# Calculated formation energy, mean nearest-neighbour distance and density for crystals that contain tin

The following formation energy, mean nearest-neighbour distance and density values were obtained from UPET calculations with PET-OMat-S. The set comprised 16 crystals that contain tin. The mean atomic mass was not a result of the calculations. It followed from the chemical formula.

| crystal | mean atomic mass (u) | formation energy (eV/atom) | mean nearest-neighbour distance (Å) | density (g/cm³) |
|---|---|---|---|---|
| AuSn (NiAs type) | 157.8 | −0.210 | 2.86 | 10.983 |
| YAuSn (P6_3mc) | 134.9 | −0.845 | 2.89 | 9.383 |
| CoNiSn8 (C222) | 106.7 | −0.085 | 2.71 | 7.667 |
| Sn4Te2SeS (P2/m) | 105.1 | −0.350 | 3.03 | 5.924 |
| Sn6As3P (R-3m) | 96.8 | 0.176 | 2.88 | 5.217 |
| LaZn2SnAs (P4/nmm) | 92.7 | −0.476 | 2.76 | 6.780 |
| GaCuSn (I4mm) | 84.0 | 0.085 | 2.73 | 7.380 |
| Nb2SnC (P6_3/mmc) | 79.1 | −0.465 | 2.41 | 8.170 |
| Zr6SiSnB (P-6) | 78.3 | −0.538 | 2.71 | 6.571 |
| Mg2ZnNiSn2 (R3m) | 68.4 | −0.211 | 2.64 | 5.506 |
| Sn3P2N2 (P2_1/m) | 63.7 | 0.282 | 2.21 | 4.747 |
| SiGeSn3C3 (P3m1) | 61.6 | 0.441 | 2.05 | 5.780 |
| Si2Sn (I4/mmm) | 58.3 | 0.394 | 2.70 | 4.894 |
| Si5GeSn2 (Amm2) | 56.3 | 0.098 | 2.44 | 3.855 |
| Si4Ge5Sn3C4 (Cm) | 55.0 | 0.219 | 2.15 | 5.327 |
| Si7Ge3SnC (Cm) | 45.4 | 0.224 | 2.26 | 3.717 |

- The formation energy ranged from −0.845 eV/atom for YAuSn to 0.441 eV/atom for SiGeSn3C3.
- In most cases, the crystals with the higher formation energy showed the lower density.
- The trend did not hold for SiGeSn3C3 compared with Si5GeSn2. Although SiGeSn3C3 had the higher formation energy (0.441 eV/atom versus 0.098 eV/atom), its density (5.780 g/cm³) was higher than that of Si5GeSn2 (3.855 g/cm³).
- Comparing AuSn with Zr6SiSnB gave one more exception. For AuSn, the formation energy was higher (−0.210 eV/atom as opposed to −0.538 eV/atom), whereas the density was higher (10.983 g/cm³ as opposed to 6.571 g/cm³).
- The formation energy of AuSn (−0.210 eV/atom) was close to that of Mg2ZnNiSn2 (−0.211 eV/atom), while the density differed markedly, at 10.983 g/cm³ and 5.506 g/cm³.